This table lists the volume per atom and band gap of 7 crystals that contain fluorine. All values were calculated with PBE in CP2K.

| crystal | volume per atom (Å³) | band gap (eV) |
|---|---|---|
| Cs2GaTlCl3F3 (R3m) | 27.1 | 1.185 |
| NbTeF2 (P4/mmm) | 23.1 | 0.000 |
| CsRbScInF6 (F-43m) | 20.9 | 4.085 |
| Ba2Ru2N3F3 (Fmm2) | 20.2 | 0.000 |
| Rb2SnF6 (P-3m1) | 18.5 | 5.000 |
| Rb2SiF6 (Fm-3m) | 18.0 | 6.966 |
| LiNbF3 (R-3) | 11.1 | 0.000 |

Split the table in two. The 3 crystals that contain rubidium have a mean band gap of 5.350 eV. The others have a mean of 0.296 eV. Look at the volume per atom and band gap columns side by side. No clear trend appears in this set.

Not all of these crystals may be possible to make. Calculations of this kind do not show it, and some exist only on paper.